The mean nearest-neighbour distance and surface energy of 11 films that contain chromium were calculated with PET-OMat-S in UPET, and the results are collected in the following table.

```
crystal,crystal structure,film,mean nearest-neighbour distance (Å),surface energy (J/m²)
CrMoCN(11-20),P-6m2,6.9 Å,2.00,2.605
CrN(11-20),P6_3/mmc,4.0 Å,1.90,2.352
Ti3Cr2N5(100),C2/m,17.0 Å,2.00,2.247
TaCrO4(100),Cmmm,12.9 Å,1.93,1.821
Ti2CrSi6(001),C222,6.4 Å,2.51,1.684
ZrHfCrN3(110),I4mm,4.5 Å,2.12,1.044
HfTiCrN3(110),I4mm,8.6 Å,2.05,0.963
BaCr2As2(101),I4/mmm,7.8 Å,2.63,0.870
TiCrO4(100),Pmn2_1,5.8 Å,1.78,0.860
Li2CrO3(010),Cc,12.7 Å,1.86,0.813
NaCrS2(11-20),R-3m,3.5 Å,2.42,0.472
```

Among these crystals, CrMoCN(11-20) has the highest surface energy (2.605 J/m²) and NaCrS2(11-20) the lowest surface energy (0.472 J/m²). No clear relation between mean nearest-neighbour distance and surface energy is apparent in this table.